Data set: crystals of space group Cmmm and their degree of spin polarisation near the Fermi level and net spin moment per atom

We consider 6 crystals of space group Cmmm. For each of them, degree of spin polarisation near the Fermi level and net spin moment per atom were calculated with AM05, using VASP 6.6.1. All crystal structures had been optimized with PBEsol before the calculations.

```
crystal   degree of spin polarisation (%)  net moment per atom (μB)
MnFeNiPt                              1.2                       1.7
FeCo                                 67.2                       2.2
Fe3Co4Pt                             49.6                       1.9
TaMn3Zn4                             17.9                       1.0
MnFe3                                42.2                       1.8
MnFePdPt                             44.2                       1.8
```

There is a general trend between the net spin moment per atom and the degree of spin polarisation near the Fermi level. It is not strict, but a larger net spin moment per atom mostly means a higher degree of spin polarisation near the Fermi level. An example against the trend is MnFeNiPt compared with TaMn3Zn4. With 1.7 μB against 1.0 μB, MnFeNiPt has the larger net spin moment per atom. Its degree of spin polarisation near the Fermi level, however, is lower: 1.2 % against 17.9 %. Look at the column for the degree of spin polarisation near the Fermi level. Its largest entry, 67.2 %, is that of FeCo. Its smallest entry, 1.2 %, is that of MnFeNiPt.